Here 18 crystals that contain palladium are compared by their elastic constant C13, elastic constant C12 and elastic constant C11, each value calculated with PET-OMat-S as implemented in UPET.

```
crystal              C13 (GPa)  C12 (GPa)  C11 (GPa)
Co2Ni2CuPd (P3m1)           98     127.17      311.2
PdIrSi (P-62m)             163     236.42      285.1
NiPd2IrSi2 (P3m1)          140     171.05      275.5
Ni9PdPt2 (P4/mmm)          163     162.30      274.8
CaHfPd10 (P6/mmm)           82     107.64      210.9
Hf2CoPd3Si4 (P-4m2)        131     140.07      207.3
Ni2Pd2SiGe (P4mm)          128     160.32      206.4
Mn2Pd (P-3m1)               −1      62.64      197.2
Mn3CoNiPd (P4mm)           158     119.67      193.2
FeAgPd6 (P4/mmm)           126     129.21      177.6
CuPd2Sn (P4/mmm)           117     106.76      172.1
AuPd2Sn (P4/mmm)           127     109.62      162.5
Al4AgPd (P4/mmm)            79      26.33      162.1
Al3CuPd3Pt (P4mm)          145     160.32      157.1
ZrPdSi2 (P4/mmm)           100     145.60      152.0
BaPd2AsP (P4mm)             44      23.06      124.3
Cu2PdSn (P-6m2)             82     128.05       97.4
ZrPdTe4 (P-3m1)             18      28.24       75.7
```

If the rows are compared pairwise, the one with the higher elastic constant C13 usually also has the higher elastic constant C12. Mn3CoNiPd runs against this trend. Its elastic constant C13 is higher than that of ZrPdSi2 (158 GPa against 100 GPa), yet its elastic constant C12 is lower (119.67 GPa against 145.60 GPa).